**Computed volume per atom and band gap for crystals that contain scandium**

The table lists the volume per atom and band gap of 8 crystals that contain scandium, calculated with revPBE in Quantum ESPRESSO 7.5.

\begin{tabular}{lrrr}
\hline
crystal & structure & volume per atom (Å³) & band gap (eV) \\
\hline
ScMn4Al8 & I4/mmm & 14.40 & 0.0 \\
ScAl2GaN4 & P-42m & 12.03 & 2.9 \\
ScAl2N3 & P3m1 & 12.08 & 3.0 \\
ScGaO3 & R3c & 11.13 & 3.6 \\
Sc6SiSnB & P-6 & 20.56 & 0.0 \\
ScAl5N6 & R32 & 10.67 & 2.8 \\
ScSnSe2I & I-4m2 & 35.31 & 0.8 \\
ScGa2InO6 & Cm & 12.64 & 2.0 \\
\hline
\end{tabular}

Averaged over the 3 crystals that contain nitrogen, the band gap is 2.9 eV. The remaining crystals average 1.3 eV. In most cases, the band gap is smaller where the volume per atom is larger. The trend does not hold for ScAl2N3 and ScAl5N6. Although the volume per atom of ScAl2N3 is larger (12.08 Å³ versus 10.67 Å³), its band gap, 3.0 eV, is larger than that of ScAl5N6, 2.8 eV.